Survey of minimum direct gaps across crystals that contain sulfur

The minimum direct gaps tabulated here were calculated for 14 crystals that contain sulfur. The calculations used SCAN and were run in VASP 6.6.1. Prior to these calculations, all structures had been relaxed using LDA. The mean atomic mass is not a calculated result but follows directly from the chemical formula.

| crystal | minimum direct gap (eV) | mean atomic mass (u) |
|---|---|---|
| YAuS2O8 (Amm2) | 3.04 | 39.83 |
| MgZn2S3 (Cm) | 3.14 | 41.87 |
| Mg4Se3S (R3m) | 3.45 | 45.77 |
| Ga2S3 (Imm2) | 2.01 | 47.13 |
| Zr3TiS8 (Pmm2) | 0.91 | 48.17 |
| ZnS (P6_3mc) | 2.92 | 48.72 |
| Zn4SeS3 (P3m1) | 2.39 | 54.58 |
| La2AlGaS6 (C2/m) | 1.06 | 56.69 |
| CdS (rock salt) | 2.80 | 72.23 |
| Cd4SeS3 (P3m1) | 1.33 | 78.10 |
| Mg2Hg2Te2SeS (Pmm2) | 0.67 | 102.00 |
| CdHgSeS (P3m1) | 0.17 | 106.01 |
| IrSbS (Pmn2_1) | 1.12 | 115.35 |
| Pb4Te2SeS (C2/m) | 0.63 | 149.38 |

The largest minimum direct gap in the table belongs to Mg4Se3S (3.45 eV). The smallest minimum direct gap belongs to CdHgSeS (0.17 eV). There is a general tendency for the mean atomic mass to be lower where the minimum direct gap is larger, although the pattern is not strict. An exception is CdS compared with Zr3TiS8: although the minimum direct gap of CdS is larger (2.80 eV against 0.91 eV), its mean atomic mass is higher (72.23 u against 48.17 u). Calculations of this kind do not show whether all of these crystals can be made, and some exist only on paper.